The table below lists the work function and density of states near the Fermi level of 11 films that contain gold, all calculated at the optB86b-vdW level with VASP. Structural relaxation had been carried out in advance with PBEsol.

| crystal | crystal structure | film | work function (eV) | DOS within 0.2 eV of the Fermi level (states/eV per atom) |
|---|---|---|---|---|
| MgAu(110) | CsCl type | 18.4 Å | 4.212 | 0.32 |
| YAuPb(110) | – | 10 Å, Au at the surface | 3.917 | 0.51 |
| Ag4Au3Sn8(001) | – | 10 Å, Ag at the surface | 4.414 | 0.46 |
| NiCu4Au2(001) | – | 8 Å, Au at the surface | 5.218 | 0.39 |
| Au3Sn8Sb4(001) | – | 10 Å, Sb at the surface | 4.366 | 0.35 |
| Y2CdAuPb2(110) | – | 10 Å, Cd at the surface | 4.319 | 0.67 |
| Y2AuIrPb2(110) | – | 10 Å, Ir at the surface | 3.671 | 0.59 |
| InNi2AuPd2Sb2(100) | – | 7 Å, Au at the surface | 4.706 | 0.64 |
| AuSn4(001) | – | 10 Å, Sn at the surface | 4.487 | 0.46 |
| In4Au3Sn8(001) | – | 10 Å, In at the surface | 4.001 | 0.53 |
| CuAuSn2(11-20) | P-3m1 | 8.5 Å | 4.674 | 0.43 |

As far as these crystals are concerned, the density of states near the Fermi level and the work function seem to vary independently. Of the crystals in the table, Y2CdAuPb2(110) has the highest density of states near the Fermi level, at 0.67 states/eV per atom, and MgAu(110) the lowest, at 0.32 states/eV per atom.